The table lists 8 crystals of space group I-42m that contain tellurium with their volume per atom, formation energy and maximum zone-centre phonon frequency without LO shift. We calculated these values with PET-OMAD-S, using UPET 0.3.1.

| crystal | volume per atom (Å³) | formation energy (eV/atom) | max. phonon at Γ, no LO shift (cm⁻¹) |
|---|---|---|---|
| Au2HgSiTe4 | 30.5 | 0.0028 | 322.28 |
| Cu2HgPbTe4 | 30.4 | −0.0525 | 181.09 |
| Cu2HgSnTe4 | 29.7 | −0.1041 | 180.49 |
| Li3AsTe4 | 29.5 | −0.4191 | 388.81 |
| TiCu2HgTe4 | 28.3 | −0.1797 | 284.60 |
| Cu2HgGeTe4 | 28.2 | −0.0697 | 215.84 |
| Cu2HgSiTe4 | 27.5 | −0.0682 | 344.15 |
| Cu3SbTe4 | 27.4 | −0.0015 | 187.02 |

The table gives no clear link between the maximum zone-centre phonon frequency without LO shift and the formation energy.